## Calculated mean nearest-neighbour distance, minimum direct gap and formation energy of crystals that contain chlorine

Calculated values of mean nearest-neighbour distance, minimum direct gap and formation energy follow for 13 crystals that contain chlorine. Method: rev-vdW-DF2. Program: CP2K 2026.2.

```
crystal,structure,mean nearest-neighbour distance (Å),minimum direct gap (eV),formation energy (eV/atom)
NbS2Cl2,C2/m,2.3482,1.32,-1.24
Hf2SeSCl4,P4/mmm,2.4735,0.80,-1.49
CsLi2Cl3,Cmcm,2.5333,5.38,-2.06
Hg2ICl,I4mm,2.6154,2.17,-0.53
CsLiCl2,P4/nmm,2.6802,5.26,-2.08
CsRbPdBr5Cl,Imm2,2.7460,0.42,-1.32
CsAgCl2,P4/nmm,2.7972,2.50,-1.38
Na6BrCl5,Cmmm,2.8082,4.75,-1.99
NaCl,rock salt,2.8281,5.02,-1.97
K2Ca2BrCl5,Cmmm,2.8367,4.30,-2.37
Cs2CdSnBr2Cl4,I4/mmm,2.9252,2.40,-1.61
K3BaSe2Cl,P4/mmm,3.2189,0.65,-1.58
Cs3RbCl4,Im-3m,3.5260,4.87,-2.17
```

As a rule, though with exceptions, a crystal with a higher formation energy here has a smaller minimum direct gap. One exception: CsLi2Cl3 has a higher formation energy than K2Ca2BrCl5, -2.06 eV/atom against -2.37 eV/atom, but a larger minimum direct gap, 5.38 eV against 4.30 eV. The smallest minimum direct gap is that of CsRbPdBr5Cl, 0.42 eV. The largest is that of CsLi2Cl3, 5.38 eV.